Table of maximum shift of a host atom, defect formation energy and gap between filled and empty levels for point defects in crystals that contain zirconium

The following table contains calculated values: the maximum shift of a host atom, defect formation energy and gap between filled and empty levels of 8 point defects in crystals that contain zirconium, obtained with r2SCAN in the unnamed plane-wave code.

```json
[
  {"crystal": "Zr2HfSiO8", "crystal structure": "Cmmm", "defect": "Hf vacancy, cell of 47 atoms", "max. shift of a host atom (Å)": 0.3, "defect formation energy (eV)": 15.72, "gap between filled and empty levels (eV)": 0.304},
  {"crystal": "ScZrAgS4", "crystal structure": "Imma", "defect": "Zr vacancy, cell of 27 atoms", "max. shift of a host atom (Å)": 0.2, "defect formation energy (eV)": 9.55, "gap between filled and empty levels (eV)": 0.000},
  {"crystal": "Zr3Ni3Sb4", "crystal structure": "I-43d", "defect": "Sb interstitial, cell of 41 atoms", "max. shift of a host atom (Å)": 1.2, "defect formation energy (eV)": 4.76, "gap between filled and empty levels (eV)": 0.000},
  {"crystal": "ZrHf3O8", "crystal structure": "I-42m", "defect": "H interstitial, cell of 25 atoms", "max. shift of a host atom (Å)": 0.5, "defect formation energy (eV)": 3.19, "gap between filled and empty levels (eV)": 0.000},
  {"crystal": "ZrHfTi2O8", "crystal structure": "Pmm2", "defect": "Zr interstitial, cell of 25 atoms", "max. shift of a host atom (Å)": 0.8, "defect formation energy (eV)": 1.78, "gap between filled and empty levels (eV)": 0.000},
  {"crystal": "Ba2ZrTiO6", "crystal structure": "Fm-3m", "defect": "Ti-on-Zr antisite, cell of 40 atoms", "max. shift of a host atom (Å)": 0.2, "defect formation energy (eV)": 0.94, "gap between filled and empty levels (eV)": 2.862},
  {"crystal": "Zr4BrN4Cl3", "crystal structure": "–", "defect": "Br-on-Cl antisite (site 2 of 2), sheet, cell of 36 atoms", "max. shift of a host atom (Å)": 0.0, "defect formation energy (eV)": 0.43, "gap between filled and empty levels (eV)": 2.247},
  {"crystal": "ZrHfO4", "crystal structure": "Pmmn", "defect": "Hf-on-Zr antisite, cell of 48 atoms", "max. shift of a host atom (Å)": 0.0, "defect formation energy (eV)": -0.10, "gap between filled and empty levels (eV)": 4.820}
]
```

On the whole, the crystals with the larger maximum shift of a host atom are those with the smaller gap between filled and empty levels. The Hf vacancy in Zr2HfSiO8 and the Zr vacancy in ScZrAgS4 form an exception: with maximum shift of a host atom values of 0.3 Å and 0.2 Å, the gap between filled and empty levels of the Hf vacancy in Zr2HfSiO8 (0.304 eV) is larger than that of the Zr vacancy in ScZrAgS4 (0.000 eV).

All defects considered are neutral. Their energies are given for atoms exchanged with the pure elements.